# Films with (001) faces: mean nearest-neighbour distance and surface energy

The table lists the mean nearest-neighbour distance and surface energy of 20 films with (001) faces, calculated with PET-OMAD-S in UPET 0.3.1.

| crystal | crystal structure | film | mean nearest-neighbour distance (Å) | surface energy (J/m²) |
|---|---|---|---|---|
| GaCo2As(001) | P2_1 | 9.4 Å | 2.32 | 1.33 |
| NbIrSi(001) | Pnma | 14.5 Å | 2.47 | 2.88 |
| MgTi2O5(001) | Cmcm | 5.1 Å | 1.81 | 1.36 |
| ScSi(001) | Cmcm | 7.3 Å | 2.55 | 1.56 |
| Ta3N5(001) | Cmcm | 10.3 Å | 1.95 | 1.94 |
| Te(001) | Pm-3m | 16.0 Å | 3.06 | 0.16 |
| Ir(001) | fcc | 7.7 Å | 2.64 | 3.11 |
| ZnWO4(001) | P2/c | 10.0 Å | 1.84 | 1.03 |
| PbBi(001) | rock salt | 16.0 Å | 3.13 | 0.28 |
| ZrN(001) | rock salt | 6.9 Å | 2.23 | 1.43 |
| ZrC(001) | rock salt | 14.1 Å | 2.29 | 1.80 |
| VW2(001) | Fmmm | 19.5 Å | 2.60 | 3.27 |
| ZrSi2(001) | Cmcm | 9.1 Å | 2.52 | 1.72 |
| CoNiSi2(001) | P2_1 | 4.4 Å | 2.28 | 1.50 |
| Ta2NbC3(001) | Immm | 4.8 Å | 2.17 | 3.64 |
| SrS(001) | rock salt | 9.0 Å | 2.95 | 0.43 |
| ScN(001) | rock salt | 15.7 Å | 2.20 | 1.36 |
| SiGeO4(001) | P2/c | 4.7 Å | 1.64 | 0.84 |
| CuAsS(001) | Pnma | 5.5 Å | 2.16 | 0.98 |
| ZrPtSi(001) | Pnma | 7.5 Å | 2.54 | 2.37 |

The largest mean nearest-neighbour distance belongs to PbBi(001) (3.13 Å) and the smallest to SiGeO4(001) (1.64 Å). Across this table, the mean nearest-neighbour distance gives no clear guide to the surface energy.